Formation energy and volume per atom computed for a set of crystals that contain thallium

This table records the formation energy and volume per atom obtained for 8 crystals that contain thallium. All values were calculated with PBE+D3(BJ) in VASP 6.6.1.

```
crystal     structure  formation energy (eV/atom)  volume per atom (Å³)
GaTlTeSe         P3m1                       -0.20                  30.2
Tl4O3          P2_1/m                       -0.67                  19.9
Ga2Tl2SeS3       P3m1                       -0.37                  24.9
Ga4Tl4Se7S       P3m1                       -0.32                  27.1
InTlSe3           R3m                       -0.29                  25.2
TlI3           I4/mmm                       -0.55                  38.8
GaTlGe2Te2        R3m                       -0.07                  29.5
TlHg3O2          Pmma                       -0.05                  23.1
```

TlI3 had the largest volume per atom in the table (38.8 Å³), and Tl4O3 had the smallest volume per atom (19.9 Å³). The volume per atom showed no clear dependence on formation energy across the table.